Calculated maximum atomic orbital moment and maximum atomic spin moment for crystals that contain ruthenium

This brief covers 9 crystals that contain ruthenium. For each, it gives maximum atomic orbital moment and maximum atomic spin moment. The values come from PBEsol+SOC calculations run in VASP. These calculations start from structures relaxed with r2SCAN.

```
crystal             structure  max. orbital moment of an atom (μB)  max. spin moment of an atom (μB)
Al6Co3PtRu2            P4/mmm                                 0.01                               0.3
Ba2TiRuO6              P4/mmm                                 0.01                               0.5
Fe2RuSn                 F-43m                                 0.07                               2.8
Ca2LiRuO6                I4/m                                 0.08                               0.4
FeCoRuGe                 P3m1                                 0.07                               2.9
BaRuO3       cubic perovskite                                 0.01                               1.1
Ni2Ru2SiGe               P4mm                                 0.05                               0.6
Al8FeRuOs2                 Pm                                 0.02                               0.8
MnRu                     Imma                                 0.03                               3.1
```

Knowing the maximum atomic spin moment of a crystal here says little about its maximum atomic orbital moment. The 3 crystals that contain iron have a mean maximum atomic spin moment of 2.2 μB. The others average 1.0 μB.